Computed maximum gap near the Fermi level and substitution energy for point defects in crystals that contain indium

Each row of the table is one of 9 point defects in crystals that contain indium, and the columns give the maximum gap near the Fermi level and substitution energy. These values were obtained by calculation with PBE+D3(BJ) in CP2K 2026.2.

\begin{tabular}{lrrrr}
\hline
crystal & crystal structure & defect & max. gap near the Fermi level (eV) & substitution energy (eV) \\
\hline
GaIn2AsP2 & P3m1 & Zn-doped, cell of 24 atoms & 0.4 & 0.853 \\
LiInI2Br2 & P2/m & Sn-doped, cell of 24 atoms & 1.4 & 0.826 \\
Ga3InS4 & P3m1 & As-doped, cell of 32 atoms & 0.9 & 2.279 \\
In4Se3S & P3m1 & Ga-doped, cell of 32 atoms & 0.4 & -0.096 \\
AlGaInP3 & P3m1 & Cd-doped, cell of 36 atoms & 1.1 & 1.452 \\
InSbTe2S & R3m & P-doped, cell of 35 atoms & 0.3 & 1.046 \\
In4TeSeS2 & P3m1 & Bi-doped, cell of 32 atoms & 0.2 & 1.959 \\
GaInS2 & R3m & Pb-doped, cell of 28 atoms & 0.5 & 1.660 \\
Ga2In2SeS3 & P3m1 & Cl-doped, cell of 32 atoms & 0.6 & 0.536 \\
\hline
\end{tabular}

Scanning the maximum gap near the Fermi level column, you will find the largest value for Sn-doped LiInI2Br2, at 1.4 eV, and the smallest for Bi-doped In4TeSeS2, at 0.2 eV. It is worth checking whether maximum gap near the Fermi level and substitution energy are related. In this table they show no clear connection. The defects here are neutral, and their energies are for atoms exchanged with the pure elements.